# Calculated quasiparticle mass enhancement and Sommerfeld coefficient of crystals of space group I4/mmm

This page collects calculated quasiparticle mass enhancement and Sommerfeld coefficient for 11 crystals of space group I4/mmm. The calculations used PBEsol+DMFT as implemented in w2dynamics 1.1.5 on the bands of Quantum ESPRESSO 7.5. The geometries used here were relaxed with PBEsol in a separate step. The DMFT results are for the paramagnetic state at 600 K. Unlike the other columns, the mean atomic mass needs no calculation and follows from the formula.

| crystal | mass enhancement | Sommerfeld coefficient γ (mJ/(K²·mol of atoms)) | mean atomic mass (u) |
|---|---|---|---|
| FeN | 4.058 | 35.2 | 34.93 |
| Fe3Co5 | 2.732 | 13.7 | 57.78 |
| Co4Pt5 | 2.482 | 14.5 | 134.57 |
| FeCo8 | 2.296 | 11.8 | 58.59 |
| Al3Fe2 | 1.450 | 3.6 | 38.53 |
| NiPt2 | 1.442 | 5.6 | 149.62 |
| FeSiGe | 1.434 | 1.2 | 52.19 |
| InCo4Sn2Sb | 1.419 | 2.5 | 88.72 |
| Ti8Cr | 1.274 | 5.7 | 48.33 |
| VAl3 | 1.254 | 0.8 | 32.97 |
| HfAlPd2 | 1.014 | 1.3 | 104.58 |

The Sommerfeld coefficient and the quasiparticle mass enhancement tend to rise together: where the Sommerfeld coefficient is larger, the quasiparticle mass enhancement is usually larger. Compare Ti8Cr and Al3Fe2: the Sommerfeld coefficient of Ti8Cr is larger (5.7 mJ/(K²·mol of atoms) against 3.6 mJ/(K²·mol of atoms)), while its quasiparticle mass enhancement of 1.274 is smaller than the 1.450 of Al3Fe2.